Computed bulk modulus, maximum zone-centre phonon frequency without LO shift, Young's modulus and formation energy, crystals of space group P2_1/c

For 10 crystals of space group P2_1/c, the bulk modulus, maximum zone-centre phonon frequency without LO shift, Young's modulus and formation energy below were calculated with PBEsol in VASP.

```
crystal    bulk modulus (GPa)  max. phonon at Γ, no LO shift (cm⁻¹)  Young's modulus (GPa)  formation energy (eV/atom)
HfO2                    202.7                                 768.1                  268.1                      −3.689
ZrO2                    179.3                                 738.0                  232.6                      −3.570
BaLa2ZrO6                92.9                                 672.8                  112.1                      −3.247
LiLa2TaO6               103.8                                 726.1                  141.6                      −3.229
TiO2                    198.1                                 778.3                  262.2                      −3.140
BaSnO2                   55.4                                 580.6                   68.0                      −2.076
Ca2ZrSnS6                68.5                                 364.1                   84.3                      −1.422
RbInBr4                  16.2                                 221.4                   17.7                      −1.256
KAgO2                    62.5                                 546.3                   72.9                      −0.678
IrCS4                    60.5                                1430.8                   96.2                       0.054
```

Where the Young's modulus is higher, the bulk modulus tends to be higher as well. IrCS4 breaks this tendency: its Young's modulus is higher than that of Ca2ZrSnS6 (96.2 GPa against 84.3 GPa), yet its bulk modulus is lower (60.5 GPa against 68.5 GPa). Across TiO2 262.2 GPa, ZrO2 232.6 GPa, HfO2 268.1 GPa, where one element moves down its group, the Young's modulus shows no steady trend.